Calculations with PBE in Quantum ESPRESSO 7.5 gave the formation energy and band gap of 10 crystals of space group P3m1 that contain tellurium, which the table reports. The calculations do not determine the mean atomic mass, which the formula gives.

```
crystal      formation energy (eV/atom)  band gap (eV)  mean atomic mass (u)
Ge2SnTeSe2                        -0.24            0.4                  91.6
Cd8TeSe7                          -0.60            0.5                  98.7
Mn2Cd2Te3Se                       -0.21            0.0                  99.6
Mn2Hg2Te3Se                       -0.20            0.0                 121.6
NaBiTe2                           -0.40            1.0                 121.8
HgZnTe2                           -0.28            0.0                 130.3
ZnPbTe2                           -0.31            0.5                 131.9
Hg3TeS2                           -0.10            0.0                 132.2
CdPbTe2                           -0.32            0.9                 143.7
HgPbTe2                           -0.18            0.3                 165.7
```

In most cases, a higher formation energy goes with a smaller band gap. HgPbTe2 and HgZnTe2 depart from this tendency. The formation energy of HgPbTe2 is higher (-0.18 eV/atom against -0.28 eV/atom), but its band gap is larger (0.3 eV against 0.0 eV). A mean band gap of 0.1 eV is found for the 4 crystals that contain mercury, compared with 0.6 eV for the rest. The band gaps here come from PBE, which usually underestimates them compared with measurement.